Using PET-OMat-S in UPET, the maximum zone-centre phonon frequency without LO shift, volume per atom and minimum optical phonon frequency were calculated for 13 crystals of space group P-43m, and these values make up the table below.

```
crystal    max. phonon at Γ, no LO shift (cm⁻¹)  volume per atom (Å³)  min. optical phonon at Γ (cm⁻¹)
Be4Se3S                                  611.29                  16.6                              142
Cu4HN                                   1234.31                  10.9                               56
Li4BrN                                   735.46                  20.7                              117
Cu4OsN4                                  767.21                  11.5                             −105
Mg3Cu3Sb4                                229.29                  24.7                               11
Ga4PN3                                   539.80                  13.8                              150
Ga4Sb3N                                  402.03                  24.4                               68
Pd4SnN4                                  425.76                  14.6                             −107
In4Sb3N                                  378.56                  30.3                               43
Ga3AlAs4                                 341.09                  23.8                               73
V4W4Si3Sn                                263.35                  18.1                             −122
ZrHf3O8                                  711.75                  11.1                             −132
TaCu3Se4                                 267.53                  23.3                               69
```

At 30.3 Å³, the volume per atom of In4Sb3N is the largest in the table, whereas Cu4HN has the smallest volume per atom, with 10.9 Å³. The volume per atom and the maximum zone-centre phonon frequency without LO shift appear to be inversely linked, since a larger volume per atom generally comes with a lower maximum zone-centre phonon frequency without LO shift in this set. Not all crystals fit this pattern, as the case of Ga4Sb3N and V4W4Si3Sn shows: the volume per atom of Ga4Sb3N is larger (24.4 Å³ against 18.1 Å³), while its maximum zone-centre phonon frequency without LO shift is higher (402.03 cm⁻¹ against 263.35 cm⁻¹). The 3 crystals that contain antimony have a mean volume per atom of 26.5 Å³, compared with 16.4 Å³ for the rest. One thing to keep in mind when reading the table is that negative frequencies are really imaginary ones, so a structure that has them is not stable as it stands.